Listed below are the surface energy and work function of 9 films with (010) faces. The numbers come from calculations with PBEsol as the method and ABINIT as the code.

```
crystal         crystal structure    film  surface energy (J/m²)  work function (eV)
WMo(010)                     Cmme   8.9 Å                   3.32                 4.8
NbWMo(010)                   Fmm2   9.0 Å                   3.04                 4.7
TiNbMo2(010)                 Imm2   8.8 Å                   2.64                 4.5
TiPtSi(010)                  Pnma   5.7 Å                   2.53                 4.7
PtSi(010)                    Pnma   5.4 Å                   1.71                 4.9
PdPt5Ge3(010)                Amm2   5.8 Å                   1.64                 5.1
Pt3Se4S2(010)                C2/m  16.7 Å                   1.23                 5.2
PtTeSe(010)                P2_1/m   9.8 Å                   0.97                 5.0
Ba3Al2Si2(010)               Immm  10.0 Å                   0.75                 2.7
```

The surface energy and the work function show no clear relation in this table. For the 5 crystals that contain platinum, the work function averages 5.0 eV. The others average 4.2 eV.